Each row is one of 10 films with (010) faces. The columns give the minimum direct gap and ionisation energy. These are calculated values, obtained with PBEsol in VASP.

| crystal | crystal structure | film | minimum direct gap (eV) | ionisation energy (eV) |
|---|---|---|---|---|
| AlGaPN(010) | Cm | 5.2 Å | 1.2 | 5.2 |
| AlGa2As3(010) | Imm2 | 6.0 Å | 0.7 | 5.2 |
| YAl2InN4(010) | – | 12 Å, Y at the surface | 1.0 | 3.1 |
| CaH2(010) | Pnma | 5.3 Å | 3.2 | 4.3 |
| ZnCdSe2(010) | Cm | 6.2 Å | 1.9 | 5.8 |
| YScIn2N4(010) | – | 9 Å, Y at the surface | 2.0 | 3.5 |
| Al2O3(010) | Pbcn | 9.6 Å | 2.5 | 6.4 |
| ZrGeO4(010) | Cmmm | 10.0 Å | 0.7 | 7.0 |
| LaNbO4(010) | C2/c | 5.7 Å | 4.3 | 6.8 |
| SiO2(010) | Cc | 13.1 Å | 1.6 | 6.5 |

The minimum direct gap does not follow the ionisation energy in any clear way in these data.